Point defects in crystals that contain cadmium, calculated outward shift of the neighbours and maximum shift of a host atom

Calculated outward shift of the neighbours and maximum shift of a host atom of 16 point defects in crystals that contain cadmium (SevenNet-l3i5, SevenNet 0.13.0).

```
crystal,crystal structure,defect,mean outward shift of neighbours (Å),max. shift of a host atom (Å)
Cd4Te3Se,R3m,"Cd vacancy (site 2 of 2), −3% biaxial strain in the (111) plane, cell of 31 atoms",-0.4,0.53
CdHg2Se3,P3m1,"Hg vacancy (site 1 of 2), cell of 23 atoms",-0.2,0.25
ZnCd6Se3S4,R3m,"Cd vacancy (site 4 of 6), cell of 41 atoms",-0.1,0.16
MgZn2CdO4,P3m1,"O vacancy (next to 1 Mg and 3 Zn), cell of 31 atoms",-0.1,0.12
Zn2Cd4PdPt,Pmm2,"Zn vacancy (next to 8 Cd, 2 Pd and 2 Zn), cell of 31 atoms",0.0,0.44
MgZnCd2O4,P3m1,"O vacancy (next to 1 Cd and 3 Mg), cell of 31 atoms",0.0,0.46
ZnCd2HgS4,P3m1,"Hg-on-Cd antisite (site 2 of 2), cell of 32 atoms",0.0,0.03
MgCd3Se4,R-3m,"Cd vacancy (site 1 of 2), cell of 31 atoms",0.0,0.15
CdPt2Sn,P-6m2,"Sn vacancy, cell of 31 atoms",0.1,0.12
Ta2Cd2O7,Fd-3m,"O vacancy (4-fold site), cell of 43 atoms",0.1,0.13
ZnCdTeSe,R3m,"Te-on-Se antisite, cell of 28 atoms",0.1,0.13
MgZnCdO3,P-3m1,"O vacancy (next to 6 Mg), cell of 47 atoms",0.1,0.14
ScInCdO4,R3m,"Cd vacancy, cell of 27 atoms",0.1,0.14
MgCdTe2,R3m,"Te-on-Mg antisite, cell of 28 atoms",0.2,0.36
AlInCdO4,R3m,"In vacancy, cell of 27 atoms",0.2,0.24
Mg3Zn2CdO6,Pm,"Mg vacancy (site 1 of 3), cell of 23 atoms",0.3,0.36
```

No clear link between outward shift of the neighbours and maximum shift of a host atom appears in these data. The maximum shift of a host atom is largest for the Cd vacancy in Cd4Te3Se (0.53 Å) and smallest for the Hg-on-Cd antisite in ZnCd2HgS4 (0.03 Å).